Calculated density of states near the Fermi level and work function of films that contain tungsten

The table lists the density of states near the Fermi level and work function of 11 films that contain tungsten, calculated with PBEsol in GPAW 26.7.0. The calculations used structures that had previously been relaxed with PBE.

| crystal | crystal structure | film | DOS within 0.2 eV of the Fermi level (states/eV per atom) | work function (eV) |
|---|---|---|---|---|
| ZrWN2(11-20) | P-6m2 | 7.3 Å | 0.32 | 2.945 |
| Pt2W10Si15Ge3(010) | – | 12 Å, Pt at the surface | 0.47 | 4.876 |
| WSiGe(010) | Cmcm | 16.1 Å | 0.51 | 4.382 |
| WP2(100) | Cmc2_1 | 9.6 Å | 0.61 | 4.853 |
| Mg5In2W7(100) | – | 12 Å, In at the surface | 0.69 | 4.069 |
| WMoC2(10-10) | P-3m1 | 5.1 Å | 0.72 | 4.711 |
| TaW2Mo(001) | – | 9 Å, Ta at the surface | 0.74 | 4.855 |
| TaWMo2(010) | – | 9 Å, W at the surface | 0.76 | 4.717 |
| TaW2(10-10) | – | 8 Å, W at the surface | 0.99 | 4.350 |
| Ti2Cu3W(11-20) | – | 8 Å, W at the surface | 1.00 | 4.357 |
| TiW(010) | Cmmm | 13.7 Å | 1.49 | 4.657 |

We find no clear link between the density of states near the Fermi level and the work function in this set. Pt2W10Si15Ge3(010) shows the largest work function, 4.876 eV. At the other end, ZrWN2(11-20) has the smallest work function, 2.945 eV.